## Calculated outward shift of the neighbours, maximum shift of a host atom and defect formation energy for point defects in crystals that contain bromine

The table below lists the outward shift of the neighbours, maximum shift of a host atom and defect formation energy of 11 point defects in crystals that contain bromine, all calculated with PET-OMat-S+D3(BJ) in UPET.

| crystal | crystal structure | defect | mean outward shift of neighbours (Å) | max. shift of a host atom (Å) | defect formation energy (eV) |
|---|---|---|---|---|---|
| LiH2BrO | Cmcm | Li vacancy (2-fold site), cell of 39 atoms | 0.15 | 0.201 | 3.520 |
| Sb4AsTe4Br | – | Sb vacancy (site 4 of 4), sheet, cell of 19 atoms | -0.39 | 2.128 | 1.005 |
| CsGeIBr2 | Amm2 | Br-on-I antisite, cell of 30 atoms | -0.10 | 0.126 | -0.412 |
| CdBiBrO2 | P2_1/m | Cd vacancy, cell of 29 atoms | 0.17 | 0.617 | 4.583 |
| Li5BrCl4 | I4/mmm | Br-on-Cl antisite (site 2 of 2), cell of 50 atoms | 0.08 | 0.094 | 0.644 |
| Cs3Rb3IBr2Cl3 | Cmm2 | Cl vacancy (next to 2 Br, 4 Cl, 4 Cs and 4 Rb), cell of 35 atoms | 0.01 | 0.396 | 4.394 |
| SnPb2I4Br2 | P3m1 | Pb vacancy (next to 3 Br and 3 I), cell of 35 atoms | -0.07 | 0.265 | 3.446 |
| ThCa2HfBr12 | Pmm2 | Br vacancy (site 1 of 8), cell of 31 atoms | 0.25 | 0.256 | 2.321 |
| AlCuBrN | I2_12_12_1 | Cu vacancy, +1.6% biaxial strain in the (001) plane, cell of 31 atoms | 0.00 | 0.104 | 0.787 |
| NiIBr | R3m | Ni vacancy, cell of 23 atoms | 0.05 | 0.142 | 0.744 |
| K4Br3Cl | Im-3m | K vacancy, cell of 31 atoms | 0.09 | 0.191 | 3.522 |

In most rows, the maximum shift of a host atom is larger when the defect formation energy is higher. This is a tendency rather than a strict rule. Compare the K vacancy in K4Br3Cl and the Sb vacancy in Sb4AsTe4Br. The K vacancy in K4Br3Cl has the higher defect formation energy, 3.522 eV against 1.005 eV. But its maximum shift of a host atom, 0.191 Å, is smaller than the 2.128 Å of the Sb vacancy in Sb4AsTe4Br. The largest maximum shift of a host atom in the table belongs to the Sb vacancy in Sb4AsTe4Br (2.128 Å). The smallest belongs to the Br-on-Cl antisite in Li5BrCl4 (0.094 Å).